Volume per atom, density and Young's modulus for a set of crystals of space group P-4m2

All volume per atom, density and Young's modulus values in the following table come from PBEsol+D3(BJ) calculations in GPAW 26.7.0. The table covers 6 crystals of space group P-4m2.

| crystal | volume per atom (Å³) | density (g/cm³) | Young's modulus (GPa) |
|---|---|---|---|
| B2SbAs | 15.2 | 6.0 | 249.95 |
| GaInN2 | 13.3 | 6.6 | 187.10 |
| Cd2SeS | 25.5 | 5.5 | 42.90 |
| TlCuS2 | 21.1 | 6.5 | 58.14 |
| B2AsP | 12.3 | 4.3 | 340.37 |
| Hg2SeS | 26.5 | 8.0 | 35.02 |

A higher Young's modulus tends to come with a smaller volume per atom here, although the pattern is not strict. Not every pair fits. The volume per atom of B2SbAs is larger than that of GaInN2 (15.2 Å³ against 13.3 Å³), although the Young's modulus of B2SbAs is higher (249.95 GPa against 187.10 GPa).

Of all entries, B2AsP has the highest Young's modulus, at 340.37 GPa, and Hg2SeS the lowest, at 35.02 GPa. The 3 crystals that contain sulfur have a mean Young's modulus of 45.35 GPa. For the others the mean is 259.14 GPa.